What follows is a table of shear modulus, elastic constant C11, mean nearest-neighbour distance and elastic constant C44 for 13 crystals of space group P4/mmm, computed with PET-OMat-S in UPET.

| crystal | shear modulus (GPa) | C11 (GPa) | mean nearest-neighbour distance (Å) | C44 (GPa) |
|---|---|---|---|---|
| Cs2GePbI6 | 7.8 | 37 | 3.3030 | 5 |
| Co4NiRuGe4 | 28.2 | 214 | 2.5000 | 13 |
| Ga5PtW2 | 44.1 | 205 | 2.7223 | 36 |
| FeAgPd6 | 49.5 | 178 | 2.7351 | 77 |
| MgHf2IN3 | 59.6 | 294 | 2.2928 | 31 |
| Al5Ni3Cu2 | 60.0 | 178 | 2.5105 | 104 |
| TaAlCu2 | 64.4 | 204 | 2.5941 | 120 |
| Fe6RuGe | 70.4 | 251 | 2.4984 | 112 |
| MnAl2W | 72.2 | 179 | 2.7367 | 107 |
| FeNi6Sb | 74.2 | 258 | 2.5088 | 93 |
| NiW | 89.5 | 414 | 2.6552 | 148 |
| MnFeCo2 | 90.1 | 296 | 2.4779 | 115 |
| PdPtW6 | 98.5 | 314 | 2.8173 | 168 |

NiW has the highest elastic constant C11 here (414 GPa), and Cs2GePbI6 the lowest (37 GPa). Crystals with a higher shear modulus mostly have a higher elastic constant C11 as well, though not in every case. An exception shows up with Al5Ni3Cu2, whose shear modulus of 60.0 GPa is higher than that of Co4NiRuGe4 (28.2 GPa). Its elastic constant C11, 178 GPa, is nonetheless lower than the 214 GPa of Co4NiRuGe4. One more exception concerns MnAl2W and MgHf2IN3. The shear modulus is 72.2 GPa for MnAl2W and 59.6 GPa for MgHf2IN3, so the shear modulus of MnAl2W is higher. Even so, MnAl2W ends up with an elastic constant C11 of 179 GPa, which is lower than the 294 GPa of MgHf2IN3. Mean elastic constant C11: 167 GPa for the 3 crystals that contain germanium, 252 GPa for all the others.